**Table of density and band gap for crystals of space group Cm that contain nitrogen**

We now look at 12 crystals of space group Cm that contain nitrogen. Their density and band gap, as given below, come from LDA calculations carried out in VASP 6.6.1. The mean atomic mass is simply worked out from the formula, so it is not a result of the calculations. One known feature of LDA is that its band gaps are usually smaller than the measured values.

```
crystal,density (g/cm³),band gap (eV),mean atomic mass (u)
Ga3InN4,6.6,1.16,47.50
Al2Ga2AsN3,4.9,0.00,38.79
Al3Ga3P4N2,3.7,0.00,36.84
ZrHf2TiN4,10.6,0.00,69.01
Al2B3P3N2,3.0,0.00,20.73
Ge4SN4O,4.6,2.67,39.46
ScAl2N3,3.4,3.73,23.49
AlGaIn2N4,6.2,0.98,47.80
WMoN2,13.0,0.00,76.95
TaNb5N6,9.6,0.27,60.79
GaInN2,6.8,0.64,53.14
HfGeSn2N4,7.7,1.12,68.07
```

For this set of crystals, the density and the band gap vary without any clear link between them.